**Data for crystals that contain silicon: calculated shear modulus, bulk modulus, Fermi velocity and mean nearest-neighbour distance**

The following data cover 10 crystals that contain silicon. For each, the table gives the shear modulus, bulk modulus, Fermi velocity and mean nearest-neighbour distance, calculated with PBE in VASP 6.6.1.

```
crystal	shear modulus (GPa)	bulk modulus (GPa)	mean Fermi velocity (×10⁵ m/s)	mean nearest-neighbour distance (Å)
NbSiC2 (P3m1)	75.57	194	2.9	1.9678
FeSi2 (P4/mmm)	123.90	183	2.3	2.3489
MnNi2Si (Heusler)	24.05	181	4.0	2.4663
TiWSi2 (P-6m2)	81.64	168	4.4	2.5937
Nb2Si (antifluorite)	23.26	156	5.1	2.6217
TiVSi2 (Pmmm)	57.11	147	3.6	2.5533
Pd2SiGe (P4/mmm)	21.99	138	7.6	2.6501
ZrHfSi2 (P4/mmm)	45.89	117	3.9	2.6873
Ti2Si (R-3m)	33.34	101	2.1	2.4747
GaCuSi (half-Heusler)	14.25	85	9.0	2.5166
```

Of the crystals listed, GaCuSi has the highest Fermi velocity, at 9.0 ×10⁵ m/s, and Ti2Si has the lowest Fermi velocity, at 2.1 ×10⁵ m/s. The Fermi velocity and the shear modulus tend to run in opposite directions here. Where the Fermi velocity is higher, the shear modulus is mostly lower. One exception is TiWSi2. Its Fermi velocity is higher than that of Ti2Si (4.4 ×10⁵ m/s against 2.1 ×10⁵ m/s), yet its shear modulus is higher (81.64 GPa against 33.34 GPa).